# Results for films with (010) faces: minimum direct gap, electron affinity and ionisation energy

The table below lists the minimum direct gap, electron affinity and ionisation energy of 15 films with (010) faces, as calculated with WC in SIESTA. Before these calculations, the crystal structures had been relaxed with a different method, PBEsol.

```
crystal           crystal structure                    film  minimum direct gap (eV)  electron affinity (eV)  ionisation energy (eV)
AlHO2(010)                     Pnma                   4.3 Å                    3.885                    4.57                     8.4
ZrTiO4(010)                  P2_1/m                   5.4 Å                    3.392                    3.78                     7.2
ZnCd3Se3S(010)                   Cm                   8.3 Å                    1.917                    4.05                     6.0
Ga4Se5S(010)                      –  12 Å, S at the surface                    1.415                    3.97                     5.3
ZnHg3Te2Se2(010)                 Cm                   8.7 Å                    1.090                    4.04                     5.1
ZnCdHgTe3(010)                 Imm2                   9.0 Å                    1.385                    3.73                     5.1
AlIn2As3(010)                  Imm2                  12.6 Å                    1.041                    3.89                     4.9
SiC(010)                         Cm                   5.9 Å                    0.348                    4.56                     4.8
Ba2LaNbO6(010)                 C2/m                  12.1 Å                    3.006                    1.77                     4.8
GaAgAsBr(010)                    Cc                  12.5 Å                    0.784                    3.96                     4.7
Si4GeSn(010)                     Cm         8.0 Å, H-capped                    1.153                    3.50                     4.7
ZnSb(010)                      Pbca                   3.8 Å                    1.433                    3.52                     4.6
Si5Ge(010)                     Imm2        11.6 Å, H-capped                    0.868                    3.66                     4.5
LaYO3(010)                   P2_1/m                   7.5 Å                    3.682                    0.65                     4.1
Sc3Al2N5(010)                  Immm                   4.4 Å                    1.139                    2.56                     3.7
```

Comparing the columns shows that a larger electron affinity mostly accompanies a higher ionisation energy, even if the pattern has exceptions. The comparison between ZrTiO4(010) and SiC(010) departs from this pattern, since ZrTiO4(010) has the higher ionisation energy, 7.2 eV against 4.8 eV, while its electron affinity is smaller, 3.78 eV against 4.56 eV.